### Lattice thermal conductivity at 300 K and maximum zone-centre phonon frequency without LO shift in crystals that contain nitrogen

The values in the following table are the lattice thermal conductivity at 300 K and maximum zone-centre phonon frequency without LO shift of 6 crystals that contain nitrogen. I obtained them from PBEsol calculations carried out in Quantum ESPRESSO.

| crystal | lattice thermal conductivity at 300 K (W/(m K)) | max. phonon at Γ, no LO shift (cm⁻¹) |
|---|---|---|
| AlB2N3 (I-4m2) | 190.64 | 1104.9 |
| InBN2 (I-42d) | 26.91 | 822.4 |
| GaAlN2 (P4/nmm) | 17.46 | 713.6 |
| B4AsN3 (P-43m) | 51.97 | 1139.0 |
| AlBN2 (Pmc2_1) | 72.77 | 1007.5 |
| ScN (P6_3/mmc) | 75.69 | 502.2 |

I find no clear connection between lattice thermal conductivity at 300 K and maximum zone-centre phonon frequency without LO shift among these crystals. The highest maximum zone-centre phonon frequency without LO shift in the table belongs to B4AsN3 (1139.0 cm⁻¹), the lowest to ScN (502.2 cm⁻¹).